### Table of volume per atom, formation energy and maximum atomic spin moment for crystals that contain silver

The following table gives calculated values of volume per atom, formation energy and maximum atomic spin moment for 9 crystals that contain silver. All calculations used PBE+U and were run in VASP 6.6.1.

```
crystal       structure  volume per atom (Å³)  formation energy (eV/atom)  max. spin moment of an atom (μB)
Cr3CoAg3O8         C2/m                  12.9                       -1.54                              2.92
VFe2Ag3O6          C2/m                  12.9                       -1.41                              4.28
AlCoAg2F7          Imma                  13.3                       -2.51                              2.80
Na4Fe3Ag2O6        C2/c                  13.9                       -1.22                              3.68
FeAg2C2O6           R-3                  11.8                       -1.37                              3.77
MnGaAgO4           Cmcm                  12.2                       -1.49                              3.86
Gd2Ag3Ru       P6_3/mmc                  20.9                       -0.10                              7.00
Eu2Y4Ga17Ag5       C2/m                  19.9                       -0.44                              6.71
Ni2Ag2OF6         Fd-3m                  12.4                       -1.75                              1.83
```

In general, the larger the maximum atomic spin moment, the higher the formation energy, although the trend is not strict. Compare VFe2Ag3O6 and Na4Fe3Ag2O6: the maximum atomic spin moment is 4.28 μB for VFe2Ag3O6 and 3.68 μB for Na4Fe3Ag2O6, so VFe2Ag3O6 has the larger maximum atomic spin moment. Its formation energy, however, is lower: -1.41 eV/atom against -1.22 eV/atom. The formation energy is highest for Gd2Ag3Ru and lowest for AlCoAg2F7, at -0.10 eV/atom and -2.51 eV/atom respectively.